For 6 platinum-doped crystals, we calculated the maximum atomic spin moment, density of states near the Fermi level and distance to the site's neighbours with r2SCAN, using VASP 6.6.1, and collect the results in the following table.

| crystal | crystal structure | defect | max. spin moment of an atom (μB) | DOS within 0.4 eV of the Fermi level (states/eV per atom) | mean distance to neighbours (Å) |
|---|---|---|---|---|---|
| TiAu2 | I4/mmm | Pt-doped, cell of 27 atoms | 0.5 | 0.551 | 2.80 |
| MnPd | CsCl type | Pt-doped, cell of 32 atoms | 4.2 | 0.466 | 2.69 |
| Fe2As | P4/nmm | Pt-doped, cell of 24 atoms | 3.0 | 0.571 | 2.66 |
| NbCo6Mo | P-6m2 | Pt-doped, cell of 24 atoms | 0.9 | 0.670 | 2.60 |
| MnNi3 | Cu3Au type | Pt-doped, cell of 32 atoms | 3.7 | 0.666 | 2.57 |
| MnCo | CsCl type | Pt-doped, cell of 32 atoms | 3.2 | 0.754 | 2.55 |

Looking down the table, one sees that the density of states near the Fermi level mostly runs opposite to the distance to the site's neighbours: crystals with a larger distance to the site's neighbours usually have a lower density of states near the Fermi level. The trend does not hold for Pt-doped TiAu2 and Pt-doped MnPd. Although Pt-doped TiAu2 has the larger distance to the site's neighbours of the two (2.80 Å against 2.69 Å), its density of states near the Fermi level is higher than that of Pt-doped MnPd (0.551 states/eV per atom against 0.466 states/eV per atom).